For 7 films with (110) faces, the density of states near the Fermi level and work function were calculated with PW91 using VASP. The results are collected in the following table. Prior to these calculations, all structures had been relaxed using PBE.

| crystal | crystal structure | film | DOS within 0.2 eV of the Fermi level (states/eV per atom) | work function (eV) |
|---|---|---|---|---|
| TiSi2(110) | Cmcm | 10.3 Å | 0.463 | 3.401 |
| LiInO(110) | P4/mmm | 4.3 Å | 0.212 | 3.789 |
| NbC(110) | zinc blende | 6.8 Å | 0.325 | 3.976 |
| LaIr2As2(110) | P4/nmm | 8.7 Å | 0.528 | 4.005 |
| Mo(110) | bcc | 11.2 Å | 0.849 | 4.525 |
| CrAu4(110) | I4/m | 4.6 Å | 0.552 | 5.150 |
| AgSe(110) | zinc blende | 10.5 Å | 0.931 | 5.856 |

The largest work function in the table belongs to AgSe(110), at 5.856 eV. The smallest belongs to TiSi2(110), at 3.401 eV. A higher density of states near the Fermi level generally goes together with a larger work function in this table. Comparing TiSi2(110) with LiInO(110) gives a counterexample. The density of states near the Fermi level is higher for TiSi2(110) (0.463 states/eV per atom against 0.212 states/eV per atom), while the work function is smaller (3.401 eV against 3.789 eV).